The following table gives the effective electron mass and mean nearest-neighbour distance of 17 crystals of four elements, as calculated with AM05 in VASP 6.6.1. Values of the mean atomic mass were taken from the chemical formula and did not come from the calculations.

| crystal | structure | electron mass (mₑ) | mean atomic mass (u) | mean nearest-neighbour distance (Å) |
|---|---|---|---|---|
| Al2SiGeO7 | Cm | 0.45 | 24.24 | 1.7038 |
| Ga2SiGeO7 | Cm | 0.33 | 32.01 | 1.7190 |
| In2SiGeO7 | Cm | 0.30 | 40.21 | 1.7630 |
| Si6GeSnO16 | Fmmm | 0.39 | 25.66 | 1.7941 |
| TiSiGe2O8 | Cmmm | 1.25 | 29.10 | 1.8451 |
| SrSc2TiO6 | R32 | 1.09 | 32.14 | 1.9601 |
| NaLiSO | P3m1 | 0.58 | 19.50 | 2.0176 |
| K2BaGeO4 | I-4 | 0.45 | 44.02 | 2.1101 |
| RbLiSO | P3m1 | 1.00 | 35.12 | 2.1171 |
| BaZr2GeO6 | Pmm2 | 1.07 | 48.84 | 2.1219 |
| BaZr2SnO6 | Pmm2 | 0.80 | 53.45 | 2.1504 |
| VCu3SeS3 | R3m | 1.65 | 52.09 | 2.2405 |
| Na2Mg2CS | P4mm | 0.18 | 23.11 | 2.4536 |
| AgHgSCl | Pmma | 0.38 | 93.99 | 2.4724 |
| Sr2H2BrCl | P4mm | 0.55 | 48.77 | 2.6915 |
| Na3Tl2Ag3Se4 | Cm | 0.58 | 93.10 | 2.7174 |
| K2Na3Ag3Se4 | Cm | 0.26 | 65.56 | 2.7413 |

Ordering the crystals by effective electron mass did not bring their mean atomic mass into any evident pattern. The effective electron mass was largest for VCu3SeS3, at 1.65 mₑ, and smallest for Na2Mg2CS, at 0.18 mₑ. The series Al2SiGeO7 0.45 mₑ, Ga2SiGeO7 0.33 mₑ, In2SiGeO7 0.30 mₑ showed an effective electron mass that fell with each step down the group.